This page collects the band gaps of 16 crystals that contain oxygen, as calculated with TPSS in Quantum ESPRESSO. The crystal structures were relaxed beforehand with PBEsol. The mean atomic mass is not a calculated result. It follows directly from the chemical formula.

| crystal | structure | band gap (eV) | mean atomic mass (u) |
|---|---|---|---|
| MnFeO3 | R3c | 0.000 | 32 |
| Sr2TiMnO6 | P4/mmm | 0.000 | 37 |
| Nb2O5 | I4/mmm | 1.196 | 38 |
| Nb2O5 | Pbam | 2.707 | 38 |
| TaNbV2O10 | P4 | 1.894 | 38 |
| CuO | zinc blende | 0.000 | 40 |
| Sr2ZrTiO6 | P4/m | 2.614 | 41 |
| Sr2ZrTiO6 | I4/m | 2.941 | 41 |
| MgZn4CdO6 | R3 | 1.066 | 41 |
| BaSrTi2O6 | Fm-3m | 2.067 | 42 |
| RuO2 | rutile | 0.000 | 44 |
| Zr3HfO8 | P-4m2 | 4.346 | 48 |
| Sr2CaWO6 | Pmmn | 2.980 | 50 |
| Sr2HfTiO6 | Fm-3m | 2.808 | 50 |
| Ba2ZrTiO6 | Amm2 | 2.988 | 51 |
| HfO2 | P4_2/nmc | 4.791 | 70 |

Taking only the 3 crystals that contain hafnium, the mean band gap is 3.982 eV. For the others it is 1.573 eV. Crystals with a larger band gap mostly show a higher mean atomic mass as well, with some exceptions. One exception is Nb2O5 (Pbam) against RuO2: Nb2O5 (Pbam) has the larger band gap (2.707 eV against 0.000 eV), yet its mean atomic mass is lower, at 38 u compared with 44 u.